We calculated minimum direct gaps for 13 crystals of space group P4/mmm. The method was PBE, and the program was ABINIT 10.8.3. The mean atomic mass is not a result of the calculations. It follows from the formula. Calculations of this kind do not show whether all of these crystals can be made. Some exist only on paper.

\begin{tabular}{lrr}
\hline
crystal & mean atomic mass (u) & minimum direct gap (eV) \\
\hline
K2TaNbO6 & 45 & 2.0 \\
SnPb3Te4 & 156 & 0.4 \\
BaSrSO & 68 & 1.9 \\
Ba2NbInO6 & 58 & 1.5 \\
CsNaF2 & 48 & 4.2 \\
Sr3HfTi2O9 & 45 & 2.1 \\
BaSrO2 & 64 & 2.3 \\
BaSrTi2O6 & 42 & 2.0 \\
Cs2SnPbI6 & 135 & 0.9 \\
SrSn2PbO6 & 63 & 1.9 \\
Sr2HfTiO6 & 50 & 2.2 \\
CsHf2InO6 & 70 & 0.4 \\
BaSn2PbO6 & 68 & 1.4 \\
\hline
\end{tabular}

Averaged over the 4 crystals that contain lead, the minimum direct gap is 1.1 eV. The remaining crystals give 2.1 eV. As a tendency, a higher mean atomic mass goes with a smaller minimum direct gap. The tendency does not hold for BaSrO2 and K2TaNbO6. BaSrO2 has a higher mean atomic mass (64 u vs. 45 u). Its minimum direct gap is nonetheless larger (2.3 eV vs. 2.0 eV). CsNaF2 and BaSrTi2O6 form one more exception. CsNaF2 has the higher mean atomic mass of the two, 48 u against 42 u. Its minimum direct gap is larger all the same, 4.2 eV against 2.0 eV.